For 11 crystals that contain sulfur, the density and mean nearest-neighbour distance were calculated with PET-OMat-S+D3(BJ), using UPET, and are listed in the table. The column for mean atomic mass needs no calculation, since the formula determines it.

| crystal | structure | mean atomic mass (u) | density (g/cm³) | mean nearest-neighbour distance (Å) |
|---|---|---|---|---|
| Bi4SeS5 | P2_1/m | 107.52 | 7.237 | 2.71 |
| Cd3HgTeSe2S | Cm | 106.93 | 6.048 | 2.62 |
| Cd4Te2SeS | R3m | 101.98 | 5.526 | 2.67 |
| W2SeS3 | Pm | 90.47 | 8.211 | 2.42 |
| In8Se5S3 | Cm | 88.10 | 5.166 | 2.59 |
| GaInTeS | P-6m2 | 86.05 | 5.099 | 2.62 |
| Cd3HgS4 | Cm | 83.26 | 5.441 | 2.54 |
| In2S3 | R-3c | 65.16 | 4.878 | 2.56 |
| MgZn2CdSe2S2 | P3m1 | 61.19 | 4.377 | 2.42 |
| Al3Ga2InSe4S2 | Cm | 59.60 | 4.069 | 2.42 |
| ZnBe3Te2S2 | R3m | 51.47 | 4.463 | 2.25 |

In most cases, a crystal whose density is higher also has a higher mean atomic mass. One exception is W2SeS3. Its density of 8.211 g/cm³ is higher than the 6.048 g/cm³ of Cd3HgTeSe2S, but its mean atomic mass, 90.47 u, is lower than that of Cd3HgTeSe2S, 106.93 u. Even with heavier atoms, Cd3HgTeSe2S ends up less dense than W2SeS3. Each atom of Cd3HgTeSe2S occupies 29.4 Å³, while each atom of W2SeS3 occupies 18.3 Å³, and density is mean atomic mass over volume per atom. Of the crystals listed, 4 contain indium. Their mean density is 4.803 g/cm³, compared with 5.900 g/cm³ for the others. Among these crystals, W2SeS3 has the highest density (8.211 g/cm³) and Al3Ga2InSe4S2 the lowest (4.069 g/cm³).